This table holds calculated effective electron mass and bulk modulus for 7 crystals that contain gallium. The method was PBE+D3, and the program CP2K.

| crystal | structure | electron mass (mₑ) | bulk modulus (GPa) |
|---|---|---|---|
| LuGa3O6 | Cm | 0.26 | 141.4 |
| AlGaIn2S6 | R3 | 0.10 | 80.3 |
| GaBSbAs | R3m | 0.31 | 75.5 |
| Al2Ga3Sb3P2 | Imm2 | 0.06 | 58.6 |
| Al3GaSb2As2 | Pm | 0.08 | 58.4 |
| GaInS2 | P6_3mc | 0.15 | 36.8 |
| AlGaH6 | Imma | 0.38 | 32.9 |

In this table the bulk modulus and the effective electron mass show no clear relation.

It should be recorded that calculations of this type do not settle whether the crystals can be made, and some have not been made.